The table below lists the substitution energy, distance to the site's neighbours and change in volume per atom of 16 point defects in crystals that contain gallium, which we calculate with PBE in the unnamed code.

| crystal | crystal structure | defect | substitution energy (eV) | mean distance to neighbours (Å) | change in volume (%) |
|---|---|---|---|---|---|
| AlGaBi2 | Cm | P-doped, cell of 24 atoms | -0.7 | 2.481 | -3.9 |
| Ga2InAs2P | P3m1 | Zn-doped, cell of 24 atoms | 0.1 | 2.430 | -2.9 |
| Ga3InAs4 | Amm2 | Zn-doped, cell of 32 atoms | 0.3 | 2.455 | -1.9 |
| Al3Ga2 | C2/m | Zn-doped, cell of 30 atoms | 0.1 | 2.880 | -0.7 |
| La3Ga2In3Tl | P3 | Ge-doped, cell of 27 atoms | -0.3 | 3.180 | -0.2 |
| GaIn2SbAs2 | P3m1 | Si-doped, cell of 36 atoms | 1.3 | 2.546 | 0.1 |
| GaInSbAs | Pmm2 | Si-doped, cell of 32 atoms | 1.0 | 2.560 | 0.1 |
| Ga2O3 | C2/m | N-doped, cell of 30 atoms | 4.3 | 1.922 | 0.6 |
| Al3GaInAs5 | R3m | Sn-doped, cell of 40 atoms | 0.9 | 2.661 | 0.7 |
| GaInN2 | R3m | Ge-doped, cell of 28 atoms | 1.1 | 1.955 | 0.8 |
| Ga4Sb2AsP | Pm | S-doped, cell of 32 atoms | 0.2 | 2.528 | 0.9 |
| Sr6GaN5 | P6_3/mcm | C-doped, cell of 24 atoms | 2.9 | 1.968 | 0.9 |
| Ga2SbAs | P-4m2 | In-doped, cell of 32 atoms | 0.2 | 2.735 | 1.3 |
| MgGa2O4 | Imma | Sn-doped, cell of 56 atoms | 2.2 | 2.053 | 2.0 |
| AlGaIn2O6 | P-6m2 | Pb-doped, cell of 30 atoms | 2.4 | 2.354 | 2.1 |
| GaN | zinc blende | Pb-doped, cell of 54 atoms | 4.3 | 2.212 | 2.3 |

For change in volume per atom, the values run between -3.9 % for P-doped AlGaBi2 and 2.3 % for Pb-doped GaN. Crystals with a higher substitution energy mostly have a larger change in volume per atom as well. One departure is seen for Si-doped GaIn2SbAs2, whose substitution energy of 1.3 eV is higher than the 0.2 eV of In-doped Ga2SbAs, while its change in volume per atom of 0.1 % is smaller than the 1.3 % of In-doped Ga2SbAs. Averaging the change in volume per atom gives 1.6 % over the 3 crystals that contain oxygen and -0.2 % over the others.

Each defect is neutral, and its energy counts atoms exchanged with the pure elements.